For 12 films that contain iridium, the density of states near the Fermi level and work function were calculated with r2SCAN+rVV10 in VASP 6.6.1, and the results are collected below. Before these calculations, the structures were relaxed with PBEsol, which is not the method used for the values themselves.

| crystal | crystal structure | film | DOS within 0.2 eV of the Fermi level (states/eV per atom) | work function (eV) |
|---|---|---|---|---|
| IrRe3(100) | I4/mmm | 5.8 Å | 1.236 | 5.09 |
| ZrIr2MoSi2(010) | Pmc2_1 | 7.2 Å | 0.779 | 4.02 |
| NiPd2IrGe2(001) | P-4m2 | 6.4 Å | 0.599 | 4.78 |
| PdIrSi2(010) | Pmn2_1 | 10.8 Å | 0.517 | 5.05 |
| Ni2IrRuSi4(110) | – | 8 Å, Ir at the surface | 0.457 | 5.07 |
| LaIrSi3(100) | I4mm | 8.5 Å | 0.454 | 4.15 |
| LiMgGa4Ir2(110) | – | 8 Å, Mg at the surface | 0.428 | 3.96 |
| LiGa4AgIr2(110) | – | 8 Å, Ag at the surface | 0.422 | 4.69 |
| LiGa4CdIr2(110) | – | 8 Å, Cd at the surface | 0.402 | 4.25 |
| LiGa2Ir(110) | – | 8 Å, Li at the surface | 0.380 | 4.17 |
| Ir2Ru3B10(100) | – | 7 Å, Ir at the surface | 0.284 | 5.33 |
| AlIr(110) | CsCl type | 19.0 Å | 0.210 | 5.14 |

Sorting the crystals by work function leaves their density of states near the Fermi level without any recognisable pattern. The largest work function belongs to Ir2Ru3B10(100) (5.33 eV) and the smallest to LiMgGa4Ir2(110) (3.96 eV).